# A table of Fermi velocity, mean nearest-neighbour distance and density of states near the Fermi level for crystals that contain cadmium

We report the Fermi velocity, mean nearest-neighbour distance and density of states near the Fermi level of 7 crystals that contain cadmium, calculated at the PBEsol level with GPAW.

| crystal | structure | mean Fermi velocity (×10⁵ m/s) | mean nearest-neighbour distance (Å) | DOS within 0.2 eV of the Fermi level (states/eV per atom) |
|---|---|---|---|---|
| Cd2SbCl | R3m | 3.79 | 2.7364 | 0.19 |
| Cd2AsI | P-6m2 | 5.18 | 2.8796 | 0.25 |
| Li2TlCd | F-43m | 11.00 | 2.9124 | 0.25 |
| CdAg2Au | Heusler | 13.60 | 2.8291 | 0.28 |
| CdSnSbCl | Amm2 | 7.45 | 2.9533 | 0.30 |
| BaCdSn2 | Amm2 | 6.03 | 3.0889 | 0.44 |
| CaCd | R-3m | 5.19 | 3.2491 | 0.85 |

Crystals with a higher density of states near the Fermi level tend to have a larger mean nearest-neighbour distance as well. For CdAg2Au and Li2TlCd the pattern is reversed: CdAg2Au leads in density of states near the Fermi level (0.28 states/eV per atom against 0.25 states/eV per atom), yet its mean nearest-neighbour distance is smaller (2.8291 Å against 2.9124 Å). In this set, the mean nearest-neighbour distance spans 2.7364 Å (Cd2SbCl) to 3.2491 Å (CaCd).